Films that contain scandium: computed mean nearest-neighbour distance, minimum direct gap and electron affinity

This table holds 9 films that contain scandium. Its columns give the mean nearest-neighbour distance, minimum direct gap and electron affinity. All values came from r2SCAN calculations in the unnamed code.

\begin{tabular}{lrrrrr}
\hline
crystal & crystal structure & film & mean nearest-neighbour distance (Å) & minimum direct gap (eV) & electron affinity (eV) \\
\hline
CuScO2(11-20) & R-3m & 9.6 Å & 1.872 & 2.59 & 1.690 \\
ScAlGaN3(11-20) & P3m1 & 8.1 Å & 1.902 & 2.20 & 2.465 \\
ScGaN2(10-10) & R-3m & 4.5 Å & 1.926 & 0.26 & 2.787 \\
Sc2GaN3(100) & Cmc2\_1 & 10.7 Å & 2.003 & 1.39 & 1.700 \\
Li2ScInO4(100) & I-4m2 & 8.5 Å & 2.093 & 3.51 & 2.297 \\
Sc4AlN5(010) & Immm & 8.9 Å & 2.145 & 0.77 & 3.029 \\
ScInN2(110) & P4/mmm & 11.4 Å & 2.242 & 0.95 & 3.491 \\
Sc2TeS2(010) & Immm & 5.1 Å & 2.537 & 2.17 & 3.855 \\
ScInSe2(11-20) & R3m & 9.6 Å & 2.674 & 1.08 & 3.739 \\
\hline
\end{tabular}

The largest electron affinity belonged to Sc2TeS2(010). It came to 3.855 eV. The smallest belonged to CuScO2(11-20), at 1.690 eV. Electron affinity and mean nearest-neighbour distance tended to rise together. A larger electron affinity usually came with a larger mean nearest-neighbour distance. An exception appeared with ScAlGaN3(11-20). Its electron affinity of 2.465 eV exceeded the 1.700 eV of Sc2GaN3(100). Its mean nearest-neighbour distance of 1.902 Å was nonetheless smaller than that of Sc2GaN3(100), which was 2.003 Å. ScGaN2(10-10) was another exception. Its electron affinity was larger than that of Li2ScInO4(100) (2.787 eV against 2.297 eV). Yet its mean nearest-neighbour distance was smaller than that of Li2ScInO4(100) (1.926 Å against 2.093 Å).